Here we look at 7 point defects in crystals that contain selenium. For each one, the gap between filled and empty levels and maximum shift of a host atom were computed with PBE+D3(BJ), using GPAW, and the results are collected in the table.

| crystal | crystal structure | defect | gap between filled and empty levels (eV) | max. shift of a host atom (Å) |
|---|---|---|---|---|
| Ga3Se2S | Cm | Ga vacancy (site 6 of 6), cell of 35 atoms | 0.000 | 1.195 |
| Hf2Se3S | P3m1 | S interstitial, −2% biaxial strain in the (0001) plane, cell of 25 atoms | 0.137 | 1.042 |
| HfSnSe4 | P-3m1 | F interstitial, cell of 25 atoms | 0.000 | 0.514 |
| InSe | P-6m2 | Se vacancy (site 1 of 2), cell of 31 atoms | 0.366 | 0.280 |
| Ga2In2TeSe3 | P3m1 | In-on-Ga antisite (next to 1 In and 3 Se), cell of 32 atoms | 0.270 | 0.161 |
| Ga2TeSe | P-6m2 | Se-on-Te antisite, cell of 32 atoms | 0.187 | 0.065 |
| HfSe2 | CdI2 type | Cu interstitial, cell of 28 atoms | 0.000 | 0.033 |

Knowing the maximum shift of a host atom of a crystal in this table tells you little about its gap between filled and empty levels. Averaged over the 3 crystals that contain hafnium, the gap between filled and empty levels is 0.046 eV, compared with 0.206 eV for the remaining crystals.